# Crystals of space group P6/mmm that contain yttrium and their calculated lattice parameter c, mean nearest-neighbour distance and density of states near the Fermi level

This table reports calculated lattice parameter c, mean nearest-neighbour distance and density of states near the Fermi level for 7 crystals of space group P6/mmm that contain yttrium. The calculations were made with AM05 in VASP.

| crystal | c (Å) | mean nearest-neighbour distance (Å) | DOS within 0.2 eV of the Fermi level (states/eV per atom) |
|---|---|---|---|
| Li5Y | 4.49 | 2.8881 | 0.842 |
| YGa2 | 4.04 | 2.6479 | 0.420 |
| YNi5 | 3.90 | 2.4563 | 1.074 |
| YCu5 | 4.02 | 2.5361 | 0.555 |
| YPt5 | 4.40 | 2.7146 | 0.680 |
| YZn5 | 4.13 | 2.6336 | 0.318 |
| YCo5 | 3.89 | 2.4587 | 1.596 |

Li5Y has the largest lattice parameter c in the table, at 4.49 Å, while YCo5 has the smallest, at 3.89 Å. A larger lattice parameter c usually goes together with a larger mean nearest-neighbour distance in this table. The tendency does not hold for YNi5 and YCo5. The lattice parameter c is 3.90 Å for YNi5 and 3.89 Å for YCo5, so it is larger for YNi5, whereas the mean nearest-neighbour distance of YNi5 (2.4563 Å) is smaller than that of YCo5 (2.4587 Å).